# Longitudinal speed of sound, Debye temperature and basal-plane product of resistivity and mean free path of crystals that contain germanium

The following table gives longitudinal speed of sound, Debye temperature and basal-plane product of resistivity and mean free path for 12 crystals that contain germanium, as calculated by the unnamed code at the PBEsol level.

| crystal | structure | longitudinal speed of sound (km/s) | elastic Debye temperature (K) | basal-plane product of resistivity and mean free path (×10⁻¹⁶ Ω m²) |
|---|---|---|---|---|
| VWSi2Ge2 | P4/mmm | 6.68 | 573.44 | 16.349 |
| WMoGeC | P3m1 | 6.44 | 523.81 | 19.306 |
| TiRu2Ge | P4/mmm | 6.13 | 438.38 | 17.808 |
| Sc2GeS | R-3m | 5.80 | 390.14 | 22.216 |
| VIrRuGe | P4mm | 5.42 | 365.26 | 7.346 |
| HfNiGe | P6_3mc | 5.04 | 383.96 | 40.531 |
| HfNbGe2 | P4/mmm | 4.74 | 304.15 | 14.067 |
| TaWGe | I4mm | 4.67 | 306.71 | 10.503 |
| Pt2SiGe | P4mm | 4.51 | 306.15 | 21.753 |
| NiPtGe | P4/nmm | 4.44 | 249.84 | 26.393 |
| SrPdGe3 | I4mm | 4.34 | 274.28 | 13.716 |
| PdSiGe | I-4m2 | 4.31 | 163.54 | 8.507 |

No clear dependence of Debye temperature on basal-plane product of resistivity and mean free path is apparent in these data. Basal-plane product of resistivity and mean free path ranges from 7.346 ×10⁻¹⁶ Ω m² for VIrRuGe to 40.531 ×10⁻¹⁶ Ω m² for HfNiGe.